### Formation energy, density and mean nearest-neighbour distance for a set of crystals with the cubic perovskite structure

The table lists the formation energy, density and mean nearest-neighbour distance of 10 crystals with the cubic perovskite structure, calculated with MACE-MPA-0 in MACE. Mean atomic masses are taken from the formulas, not from the calculations.

| crystal | formation energy (eV/atom) | mean atomic mass (u) | density (g/cm³) | mean nearest-neighbour distance (Å) |
|---|---|---|---|---|
| CaHfO3 | -3.406 | 53.3 | 6.4 | 2.221 |
| LaLuO3 | -3.390 | 72.4 | 8.0 | 2.286 |
| NdAlO3 | -3.387 | 43.8 | 6.8 | 2.044 |
| YScO3 | -3.206 | 36.4 | 4.7 | 2.175 |
| NaTaO3 | -2.799 | 50.4 | 6.6 | 2.157 |
| TiInO3 | -2.204 | 42.1 | 5.7 | 2.132 |
| SrRuO3 | -1.890 | 47.3 | 6.2 | 2.155 |
| BaRuO3 | -1.860 | 57.3 | 7.1 | 2.200 |
| CaRuO3 | -1.798 | 37.8 | 5.2 | 2.131 |
| MgTlH3 | 0.023 | 46.3 | 5.9 | 2.177 |

As a rule, where the mean atomic mass is higher, the mean nearest-neighbour distance is larger too. Against this tendency, NdAlO3 has a higher mean atomic mass than YScO3 (43.8 u against 36.4 u) and yet a smaller mean nearest-neighbour distance (2.044 Å against 2.175 Å). One more counterexample is given by NaTaO3 and MgTlH3. The mean atomic mass of NaTaO3, 50.4 u, is higher than the 46.3 u of MgTlH3, yet the mean nearest-neighbour distance of NaTaO3, 2.157 Å, is smaller than the 2.177 Å of MgTlH3. Of all entries, LaLuO3 has the largest mean nearest-neighbour distance (2.286 Å) and NdAlO3 the smallest (2.044 Å).